Crystals of the Cu3Au type: Fermi velocity and density of states near the Fermi level

We ran LDA calculations in GPAW 26.7.0 for 14 crystals of the Cu3Au type, and the table gives their Fermi velocity and density of states near the Fermi level. The geometries were taken from an earlier relaxation with PBE. The mean atomic mass needs no calculation, since the formula already fixes it.

| crystal | mean Fermi velocity (×10⁵ m/s) | DOS within 0.2 eV of the Fermi level (states/eV per atom) | mean atomic mass (u) |
|---|---|---|---|
| Cu3Pd | 6.6 | 0.3 | 74.3 |
| NbIr3 | 5.9 | 0.4 | 167.4 |
| NbRh3 | 5.1 | 0.6 | 100.4 |
| ScPd3 | 3.6 | 0.7 | 91.1 |
| ScPt3 | 3.8 | 0.7 | 157.5 |
| Fe3Ge | 2.2 | 0.9 | 60.0 |
| MnPt3 | 3.6 | 0.9 | 160.0 |
| MnPd3 | 3.0 | 1.1 | 93.5 |
| NbCo3 | 2.5 | 1.1 | 67.4 |
| NbRu3 | 4.7 | 1.2 | 99.0 |
| FeCo3 | 3.0 | 1.2 | 58.2 |
| FePt3 | 2.8 | 1.3 | 160.3 |
| Ti3Sn | 1.9 | 1.5 | 65.6 |
| NbNi3 | 1.5 | 1.8 | 67.2 |

For the Fermi velocity, the two ends of the table are NbNi3 at 1.5 ×10⁵ m/s and Cu3Pd at 6.6 ×10⁵ m/s. There is a tendency for the density of states near the Fermi level to be lower in crystals whose Fermi velocity is higher. The tendency does not hold for NbRu3 and Fe3Ge. The Fermi velocity of NbRu3 is higher, at 4.7 ×10⁵ m/s against 2.2 ×10⁵ m/s, but its density of states near the Fermi level is higher: 1.2 states/eV per atom against 0.9 states/eV per atom. FeCo3 and NbCo3 also go against the tendency. The Fermi velocity of FeCo3 is higher, at 3.0 ×10⁵ m/s compared with 2.5 ×10⁵ m/s for NbCo3, but its density of states near the Fermi level is higher, with 1.2 states/eV per atom against 1.1 states/eV per atom. The Fermi velocity grows steadily along NbCo3 2.5 ×10⁵ m/s, NbRh3 5.1 ×10⁵ m/s, NbIr3 5.9 ×10⁵ m/s, where a single element is replaced by the next one down its group.